For 7 crystals that contain oxygen, the elastic constant C12 and volume per atom were obtained from LDA+U calculations carried out in the unnamed code, and the results are compiled below.

| crystal | structure | C12 (GPa) | volume per atom (Å³) |
|---|---|---|---|
| Ag2O | Pn-3m | 103 | 16.62 |
| LiYO2 | P6_3/mmc | 69 | 14.38 |
| KLaZr2O6 | Fm-3m | 84 | 13.65 |
| KLaHf2O6 | Fm-3m | 83 | 13.38 |
| Cu2O | Pn-3m | 125 | 12.50 |
| ZnSnO3 | R32 | 168 | 11.05 |
| La2MgSiO6 | R-3 | 187 | 10.62 |

The highest elastic constant C12 is found for La2MgSiO6 (187 GPa), the lowest for LiYO2 (69 GPa). Crystals with a higher elastic constant C12 tend to show a smaller volume per atom. An exception is provided by Ag2O and KLaHf2O6: Ag2O has the higher elastic constant C12 (103 GPa against 83 GPa), yet its volume per atom is larger (16.62 Å³ against 13.38 Å³).